### Table of energy above the bulk and work function for sheets that contain tellurium

Here we look at 14 sheets that contain tellurium. The table shows their energy above the bulk and work function. We calculated these values with rVV10, using the unnamed plane-wave code.

\begin{tabular}{lrrr}
\hline
crystal & form & energy above the bulk (J/m²) & work function (eV) \\
\hline
Hf2Te3S & 3 layers & 0.34 & 4.918 \\
Zr2TiWTe8 & single layer & 0.48 & 4.816 \\
Ti2Te2C & single layer & 0.46 & 4.660 \\
Zr2Te3Se & 3 layers & 0.44 & 5.098 \\
Hf3TiTe8 & 3 layers & 0.40 & 4.979 \\
Ge2Te3 & 2 layers & 0.45 & 5.182 \\
SiSnTe & 2 layers & 0.54 & 5.070 \\
NbWTe4 & 2 layers & 0.49 & 5.099 \\
Si2Te & 3 layers & 0.44 & 4.111 \\
Zr2TiTe6 & 2 layers & 0.47 & 5.043 \\
Zr3TiTe8 & 3 layers & 0.40 & 5.053 \\
CrTe2 & 2 layers & 0.62 & 5.270 \\
Ta5Te2 & 2 layers & 0.59 & 4.031 \\
MnFeP2Te6 & 2 layers & 0.45 & 4.677 \\
\hline
\end{tabular}

We looked for a connection between the work function and the energy above the bulk. In this table, none is clearly visible. The work function hardly differs between SiSnTe (5.070 eV) and Zr3TiTe8 (5.053 eV). The energy above the bulk differs clearly: 0.54 J/m² for SiSnTe, 0.40 J/m² for Zr3TiTe8. The energy above the bulk is highest for CrTe2. Its value is 0.62 J/m². The energy above the bulk is lowest for Hf2Te3S. Its value is 0.34 J/m².